We calculated the density, density of states near the Fermi level and mean nearest-neighbour distance of 12 crystals that contain molybdenum with LDA, using SIESTA, and collected the results in the table below. The mean atomic mass column is derived from the formula alone and is not part of the computed results.

| crystal | structure | density (g/cm³) | mean atomic mass (u) | DOS within 0.2 eV of the Fermi level (states/eV per atom) | mean nearest-neighbour distance (Å) |
|---|---|---|---|---|---|
| TaCo2Mo | Cmmm | 12.9 | 98.7 | 0.909 | 2.6006 |
| TaCo3Ru3Mo | P-4m2 | 12.5 | 94.6 | 0.916 | 2.5985 |
| HfMoC2 | R-3m | 11.4 | 74.6 | 0.308 | 2.2004 |
| HfMoC2 | P-3m1 | 10.8 | 74.6 | 0.404 | 2.2343 |
| VMo2N3 | R32 | 8.5 | 47.5 | 0.489 | 2.1059 |
| TiMo3CN3 | P3m1 | 8.3 | 48.7 | 0.303 | 2.1373 |
| ZrMoN2 | P-3m1 | 8.3 | 53.8 | 0.321 | 2.1993 |
| NbMo3SiC3 | Immm | 8.0 | 55.6 | 0.680 | 2.1786 |
| Al4Ni2Mo3 | C222 | 6.9 | 57.0 | 0.774 | 2.5159 |
| ReMoS4 | Cm | 6.8 | 68.4 | 0.418 | 2.3744 |
| PtMoS4 | P2/m | 6.7 | 69.9 | 0.548 | 2.3919 |
| TiNbVMoSi4 | Pmm2 | 5.9 | 50.0 | 0.525 | 2.5417 |

There is a tendency for a larger mean nearest-neighbour distance to come with a higher density of states near the Fermi level, with some exceptions. For HfMoC2 (R-3m) against VMo2N3 it works the other way: the larger mean nearest-neighbour distance belongs to HfMoC2 (R-3m) (2.2004 Å against 2.1059 Å), but the density of states near the Fermi level of HfMoC2 (R-3m) is lower (0.308 states/eV per atom against 0.489 states/eV per atom). The mean density of states near the Fermi level is 0.371 states/eV per atom for the group of 3 crystals that contain nitrogen, against 0.609 states/eV per atom outside that group.